## Calculated longitudinal speed of sound, volume per atom and Debye temperature for crystals that contain tin

The table lists longitudinal speed of sound, volume per atom and Debye temperature for 13 crystals that contain tin, calculated with LDA in CP2K.

```
crystal            longitudinal speed of sound (km/s)  volume per atom (Å³)  elastic Debye temperature (K)
Sn4TeSe2S (Pmmm)                                3.906                  26.1                         237.39
Si3Ge4Sn (P-43m)                                5.651                  22.1                         399.04
Si3Ge5Sn2 (Imm2)                                5.322                  23.0                         371.69
Sn5C3 (P-43m)                                   4.962                  19.1                         343.59
Si4Ge6SnPb (Pmm2)                               5.128                  22.8                         357.89
ZnSnTeSe (Pm)                                   2.720                  27.3                         185.37
ZnSn3S4 (Pm-3m)                                 4.562                  21.3                         294.85
Si4GeSn3 (Cm)                                   5.047                  24.4                         329.56
ZnSnSb2 (I-42d)                                 3.826                  30.1                         227.57
Ca6SnBiN2 (Fm-3m)                               5.246                  22.1                         378.53
LaSnPb2 (P4/mmm)                                3.101                  27.5                         180.66
CdSn3S4 (Pm-3m)                                 4.470                  22.1                         285.34
Si6GeSn (Cm)                                    6.800                  21.2                         483.13
```

Crystals with a higher Debye temperature mostly have a smaller volume per atom. One exception is Si3Ge4Sn compared with Sn5C3: its Debye temperature is higher (399.04 K against 343.59 K), but its volume per atom is larger (22.1 Å³ against 19.1 Å³). ZnSnSb2 has the largest volume per atom in the table, 30.1 Å³. The smallest volume per atom, 19.1 Å³, belongs to Sn5C3. Separating the 3 crystals that contain zinc gives a mean volume per atom of 26.2 Å³ for them and 23.0 Å³ for the rest.